We used MACE with MACE-MPA-0 to calculate the elastic constant C33 and mean nearest-neighbour distance of 7 crystals of three elements. The table shows the values. The mean atomic mass needs no calculation. It follows from the formula.

| crystal | C33 (GPa) | mean atomic mass (u) | mean nearest-neighbour distance (Å) |
|---|---|---|---|
| TiNi4Si3 (R3) | 204.8 | 46 | 2.37 |
| ScSb5O12 (R-3m) | 190.6 | 47 | 2.02 |
| CaSnO2 (R3m) | 105.7 | 48 | 2.20 |
| CdSnO3 (R3m) | 202.6 | 56 | 2.17 |
| WSiC2 (R3m) | 282.0 | 59 | 1.92 |
| Y3Zn2Ag (P4/mmm) | 88.4 | 84 | 3.11 |
| Cd2SbI (R-3m) | 49.2 | 118 | 3.06 |

The elastic constant C33 tends to be lower in crystals whose mean nearest-neighbour distance is larger. TiNi4Si3 and ScSb5O12 go against this tendency. The mean nearest-neighbour distance of TiNi4Si3 is larger (2.37 Å against 2.02 Å), yet its elastic constant C33 is higher (204.8 GPa against 190.6 GPa). The elastic constant C33 ranges from 49.2 GPa for Cd2SbI to 282.0 GPa for WSiC2. Although CaSnO2 and CdSnO3 have similar mean nearest-neighbour distances, 2.20 Å and 2.17 Å, their elastic constants C33 of 105.7 GPa and 202.6 GPa are clearly different.